For this report, 10 point defects in crystals that contain sulfur were studied. Their change in volume per atom and maximum gap near the Fermi level, as calculated with r2SCAN in the unnamed code, are shown in the table.

| crystal | crystal structure | defect | change in volume (%) | max. gap near the Fermi level (eV) |
|---|---|---|---|---|
| Al2CS | R3m | N-doped, cell of 64 atoms | -0.794 | 1.3 |
| FePS | P2_1/c | 12.5% Si | 0.915 | 0.3 |
| PtS | P4_2/m | 6.25% Bi | 2.779 | 0.2 |
| ZnAg2SnS4 | I-42m | Ge-doped, cell of 32 atoms | -1.679 | 0.8 |
| Cd8Se3S5 | P3m1 | I-doped, cell of 48 atoms | 2.381 | 1.1 |
| AlGaAg2S4 | I-4 | Cd-doped, cell of 40 atoms | 1.148 | 2.0 |
| Cu2ZnSnS4 | I-4 | C-doped, cell of 32 atoms | -2.570 | 0.4 |
| Cu2HgGeS4 | Pmn2_1 | Si-doped, cell of 32 atoms | -0.852 | 0.5 |
| Pb5Se3S2 | C2/m | 16.7% Cl | 0.534 | 0.5 |
| Zn6TeSe3S2 | P2 | P-doped, cell of 24 atoms | -1.411 | 0.8 |

Of the crystals in the table, Cd-doped AlGaAg2S4 has the largest maximum gap near the Fermi level, at 2.0 eV, and PtS with 6.25% Bi has the smallest maximum gap near the Fermi level, at 0.2 eV. In this table, there is no clear relation between the change in volume per atom and the maximum gap near the Fermi level.